For 14 films that contain phosphorus, band gap, ionisation energy and electron affinity were calculated with PBE, using GPAW. The results are collected below. The calculations start from structures that had already been relaxed with PBEsol.

| crystal | crystal structure | film | band gap (eV) | ionisation energy (eV) | electron affinity (eV) |
|---|---|---|---|---|---|
| LiZnPS4(100) | I-4 | 11.4 Å | 2.65 | 6.06 | 3.40 |
| GaAlP2(11-20) | R3m | 7.7 Å | 1.33 | 5.51 | 4.17 |
| Al2AsP(11-20) | R3m | 11.8 Å | 1.07 | 5.49 | 4.42 |
| Al3In2P5(100) | Imm2 | 6.0 Å | 0.52 | 5.44 | 4.91 |
| Zn2PI(11-20) | R3m | 8.1 Å | 1.99 | 5.43 | 3.45 |
| Ga2SbP(10-10) | – | 8 Å, P at the surface | 0.69 | 5.30 | 4.61 |
| GaP(110) | zinc blende | 13.5 Å | 0.99 | 5.27 | 4.28 |
| In2AsP(11-20) | P3m1 | 8.4 Å | 1.32 | 5.22 | 3.91 |
| In2TlP3(11-20) | P3m1 | 4.2 Å | 1.67 | 5.19 | 3.52 |
| GaIn2P3(100) | I-4m2 | 8.1 Å | 1.23 | 5.13 | 3.90 |
| AlInAsP(010) | Pm | 18.4 Å | 0.99 | 5.09 | 4.10 |
| Al2PN(11-20) | R3m | 8.6 Å | 0.68 | 4.97 | 4.29 |
| Ga2In2Sb3P(11-20) | – | 9 Å, P at the surface | 1.10 | 4.97 | 3.87 |
| In3Sb2P(11-20) | P3m1 | 4.5 Å | 1.39 | 4.82 | 3.44 |

The table shows no clear relation between ionisation energy and electron affinity. With ionisation energies of 5.44 eV and 5.43 eV, Al3In2P5(100) and Zn2PI(11-20) are close in ionisation energy. Their electron affinities, 4.91 eV and 3.45 eV, differ clearly. LiZnPS4(100) and In3Sb2P(11-20) mark the two ends of the range in ionisation energy, with 6.06 eV and 4.82 eV. Splitting the table by whether the crystals contain antimony gives a mean ionisation energy of 5.03 eV for those 3 and 5.35 eV for the others.